**Crystals that contain zinc: band gaps**

The table holds 12 crystals that contain zinc. It lists their band gaps. VASP was used to compute these with mBJ. All structures had been relaxed with r2SCAN before this step. The mean atomic mass does not come from the calculations. The formula fixes it.

| crystal | structure | band gap (eV) | mean atomic mass (u) |
|---|---|---|---|
| MgZn2CdO4 | Amm2 | 2.482 | 41 |
| MgZnO2 | R-3m | 4.137 | 30 |
| Ti2ZnGeO6 | R3 | 1.753 | 33 |
| CaZnC2O6 | R-3 | 6.609 | 23 |
| Mg3ZnCd4O8 | P1 | 2.485 | 45 |
| Zn3CdHg2Se6 | Cm | 1.308 | 99 |
| Mg2ZnCd3S6 | P2/m | 1.613 | 54 |
| ZnCdW2O8 | P2 | 4.067 | 56 |
| MgZn4CdTe6 | Cm | 2.207 | 97 |
| Mg2Zn3O5 | Cm | 3.374 | 32 |
| MgZnW2N4 | Imm2 | 1.071 | 64 |
| ZnCd4SeS4 | Cm | 2.383 | 72 |

- Crystals with a higher mean atomic mass mostly have a smaller band gap. This is a tendency, not a strict rule.
- Compare ZnCdW2O8 with Ti2ZnGeO6. The mean atomic mass is higher for ZnCdW2O8, at 56 u against 33 u. The band gap of ZnCdW2O8, 4.067 eV, is nevertheless larger than that of Ti2ZnGeO6, 1.753 eV.
- Another exception follows from ZnCd4SeS4 and Mg2ZnCd3S6. For ZnCd4SeS4, the mean atomic mass is 72 u. For Mg2ZnCd3S6, it is 54 u. So ZnCd4SeS4 has the higher mean atomic mass. The band gap of ZnCd4SeS4, however, is larger: 2.383 eV against 1.613 eV.
- CaZnC2O6 has the largest band gap in the table, at 6.609 eV. MgZnW2N4 has the smallest, at 1.071 eV.